Each of the 12 point defects in crystals that contain zinc below appears with its substitution energy, distance to the site's neighbours and change in volume per atom. The values come from calculations with PET-OMAD-S in UPET 0.3.1.

| crystal | crystal structure | defect | substitution energy (eV) | mean distance to neighbours (Å) | change in volume (%) |
|---|---|---|---|---|---|
| ZnCdHg2Te4 | I-4 | Bi-doped, cell of 32 atoms | 1.169 | 3.0191 | 2.1 |
| Zn3P2 | Ia-3 | S-doped, cell of 40 atoms | −0.776 | 2.5357 | 0.4 |
| Zn2SeS | P-4m2 | Te-doped, cell of 32 atoms | 1.019 | 2.5796 | 2.4 |
| ZnCu2SiTe4 | I-42m | Au-doped, cell of 32 atoms | 0.803 | 2.6943 | 0.3 |
| Ba3Zn3P2TeO14 | P321 | Bi-doped, cell of 46 atoms | 7.662 | 1.9969 | 3.2 |
| Li2ZnCdF6 | R3 | Pb-doped, cell of 40 atoms | 3.604 | 2.3390 | 7.4 |
| MgZn2 | P6_3/mmc | Pb-doped, cell of 36 atoms | 0.903 | 3.1146 | 2.1 |
| ZnCdTe2 | P-4m2 | Bi-doped, cell of 32 atoms | 1.419 | 3.0147 | 3.1 |
| Zn2Al5 | C2/m | Sn-doped, +1.5% biaxial strain in the (001) plane, cell of 35 atoms | 0.317 | 2.9563 | 1.2 |
| Zn2Ni2SbAs | P4mm | Si-doped, cell of 24 atoms | 0.008 | 2.4208 | 0.7 |
| CdZnS2 | P-4m2 | Al-doped, cell of 32 atoms | −0.536 | 2.2916 | −1.0 |
| ZnCu2GeTe4 | I-4 | Cd-doped, cell of 32 atoms | 0.205 | 2.7667 | 1.3 |

The change in volume per atom and the substitution energy mostly rise together in this table. Compare Si-doped Zn2Ni2SbAs with Au-doped ZnCu2SiTe4: the change in volume per atom of Si-doped Zn2Ni2SbAs, 0.7 %, exceeds that of Au-doped ZnCu2SiTe4, 0.3 %, yet the substitution energy of Si-doped Zn2Ni2SbAs, 0.008 eV, is lower than the 0.803 eV of Au-doped ZnCu2SiTe4.

The calculations treat the defects as neutral and take the pure elements as the source and sink of exchanged atoms.